# Calculated volume per atom and elastic constant C13 for crystals of space group P4/nmm

The table lists volume per atom and elastic constant C13 for 14 crystals of space group P4/nmm, calculated at the PET-OMat-S level with UPET. Values of mean atomic mass come from the chemical formula rather than from the calculations.

| crystal | mean atomic mass (u) | volume per atom (Å³) | C13 (GPa) |
|---|---|---|---|
| MoO3 | 36.0 | 14.59 | 50.1 |
| CoCu | 61.2 | 11.34 | 137.7 |
| Al4CuRu | 45.4 | 16.52 | 90.2 |
| ScHfAl | 83.5 | 21.97 | 48.0 |
| ZrTiAg | 82.3 | 19.36 | 77.6 |
| Cu3Mo2 | 76.5 | 13.44 | 144.7 |
| SmBiTe | 162.3 | 31.27 | 22.3 |
| CoPdGe | 79.3 | 13.86 | 140.0 |
| TaAlN | 74.0 | 13.41 | 80.9 |
| ZrS | 61.6 | 18.08 | 58.6 |
| TiNbCu | 68.1 | 15.73 | 100.3 |
| RuWN | 99.6 | 11.65 | 197.8 |
| EuPd2Ge2 | 102.0 | 19.65 | 88.2 |
| Co2Sb | 79.9 | 14.65 | 77.5 |

- The elastic constant C13 of RuWN, 197.8 GPa, is the highest elastic constant C13 listed, while that of SmBiTe, 22.3 GPa, is the lowest elastic constant C13.
- As a rule, though not strictly, the volume per atom falls as the elastic constant C13 rises in this table.
- Compare EuPd2Ge2 with MoO3: the elastic constant C13 is 88.2 GPa against 50.1 GPa, while the volume per atom is 19.65 Å³ against 14.59 Å³, so the volume per atom of EuPd2Ge2 is larger despite its higher elastic constant C13.